Calculated mean nearest-neighbour distance and density for crystals of space group I4/m that contain oxygen

For 8 crystals of space group I4/m that contain oxygen I calculated the mean nearest-neighbour distance and density with PET-MAD-S 1.6, using UPET 0.3.1, and collected the results below. The mean atomic mass is simply taken from each formula and isn't part of the calculated results.

| crystal | mean atomic mass (u) | mean nearest-neighbour distance (Å) | density (g/cm³) |
|---|---|---|---|
| NiO2 | 30.2 | 1.84 | 4.86 |
| Ca2NbSnO6 | 38.8 | 2.11 | 5.13 |
| Ba2CaMoO6 | 50.7 | 2.14 | 5.71 |
| Sr2TiSnO6 | 43.8 | 2.10 | 5.77 |
| Ba2CaTeO6 | 53.8 | 2.17 | 6.01 |
| La2ScAlO6 | 44.6 | 2.04 | 6.19 |
| Sr2HfTiO6 | 49.8 | 2.10 | 6.47 |
| MgCd2WO6 | 52.9 | 2.00 | 7.67 |

On the whole, density goes up with mean atomic mass: where the mean atomic mass is higher, the density tends to be higher too. Compare Ba2CaMoO6 and La2ScAlO6: Ba2CaMoO6 has a mean atomic mass of 50.7 u and La2ScAlO6 one of 44.6 u, so Ba2CaMoO6 has the higher mean atomic mass. Its density is lower, though: 5.71 g/cm³ for Ba2CaMoO6, 6.19 g/cm³ for La2ScAlO6. Ba2CaMoO6 comes out less dense than La2ScAlO6 despite its heavier atoms. This follows from the volume per atom: 14.7 Å³ for Ba2CaMoO6, 12.0 Å³ for La2ScAlO6. With density equal to mass over volume per atom, the extra room wins.